Films with (001) faces: surface energy and net spin moment per atom

This page gathers surface energy and net spin moment per atom for 12 films with (001) faces. None of these numbers are measured. They come from PBE calculations run in SIESTA.

| crystal | crystal structure | film | surface energy (J/m²) | net moment per atom (μB) |
|---|---|---|---|---|
| CrF2(001) | P2_1/c | 7.1 Å | 0.89 | 1.3 |
| FeNi(001) | P2/m | 14.4 Å | 2.26 | 1.7 |
| Cr3Te4(001) | C2/m | 18.4 Å | 0.85 | 1.4 |
| Cs2Mo(001) | Pnma | 12.6 Å | 0.26 | 1.7 |
| Fe(001) | bcc | 9.9 Å | 2.63 | 2.6 |
| Fe2Co(001) | Fmmm | 18.1 Å | 2.77 | 2.4 |
| Co2Cu(001) | P2/m | 6.2 Å | 2.00 | 1.2 |
| Fe4B3(001) | C2/c | 7.5 Å | 3.51 | 1.0 |
| LaMnSi2(001) | Cmcm | 8.1 Å | 1.40 | 0.6 |
| MnO2(001) | rutile | 7.2 Å | 1.91 | 1.0 |
| Fe2NiO3(001) | I4/mmm | 13.0 Å | 0.41 | 1.7 |
| Fe2CoRh(001) | Cmcm | 4.1 Å | 2.20 | 2.2 |

The largest net spin moment per atom in the table belongs to Fe(001) (2.6 μB). The smallest net spin moment per atom belongs to LaMnSi2(001) (0.6 μB). We do not see any clear link between surface energy and net spin moment per atom for these crystals. Taking only the 6 crystals that contain iron, the mean net spin moment per atom comes to 1.9 μB. The rest of the table gives 1.2 μB.